### Change in volume per atom and substitution energy for a set of arsenic-doped crystals

For each of 10 arsenic-doped crystals, change in volume per atom and substitution energy are given. These were obtained with LDA, run in CP2K.

| crystal | crystal structure | defect | change in volume (%) | substitution energy (eV) |
|---|---|---|---|---|
| ZrSnS4 | P2/m | As-doped, cell of 24 atoms | 0.4 | 2.184 |
| TiSnS4 | P-3m1 | As-doped, −1.2% biaxial strain in the (0001) plane, cell of 24 atoms | −1.8 | 2.015 |
| InN | wurtzite | As-doped, cell of 48 atoms | −0.6 | 1.774 |
| Cd3Te2Se | P3m1 | As-doped, cell of 36 atoms | −0.4 | 1.676 |
| Mo2TeSe3 | P3m1 | As-doped, −1.5% biaxial strain in the (0001) plane, cell of 54 atoms | −1.0 | 1.301 |
| ZnHg3Se2S2 | Pmm2 | As-doped, cell of 32 atoms | −0.3 | 1.298 |
| ZnHgTeS | Pmm2 | As-doped, cell of 32 atoms | −1.8 | 0.762 |
| SnBiSbSe4 | R3m | As-doped, cell of 28 atoms | −1.6 | 0.727 |
| AlGa4P5 | R3m | As-doped, cell of 30 atoms | 0.7 | 0.318 |
| Ge7Sn | Cm | As-doped, cell of 32 atoms | −0.8 | 0.137 |

Knowing the change in volume per atom of a crystal here says little about its substitution energy. The substitution energy ranges from 0.137 eV for As-doped Ge7Sn to 2.184 eV for As-doped ZrSnS4.

Neutral defects are considered. Energies are given for atoms exchanged with the pure elements.